For 9 crystals that contain zinc, we calculated the mean nearest-neighbour distance and density with SevenNet-0+D3(BJ) in SevenNet, and the results are collected in the table below. From the formula alone, the mean atomic mass is fixed, so it is not a computed result.

```
crystal	structure	mean nearest-neighbour distance (Å)	density (g/cm³)	mean atomic mass (u)
ZnBeTe2	P-4m2	2.479	5.53	82.40
ZnP2O6	C2/c	1.580	3.57	24.81
ZnTe	wurtzite	2.636	5.67	96.49
ZnCdTe2	R3m	2.691	5.74	108.25
MgZn2S3	I-4m2	2.355	3.41	41.87
ZnSnP2	Aem2	2.394	4.55	61.51
ZnI2	P4_2/nmc	2.633	4.97	106.39
Zn3BeSe4	R3m	2.367	5.08	65.13
ZnCdP2S6	C2	2.153	3.52	43.21
```

Across the table, mean atomic mass and mean nearest-neighbour distance broadly rise together. Exceptions do occur. ZnI2 has a higher mean atomic mass than ZnTe (106.39 u against 96.49 u), yet its mean nearest-neighbour distance is smaller (2.633 Å against 2.636 Å).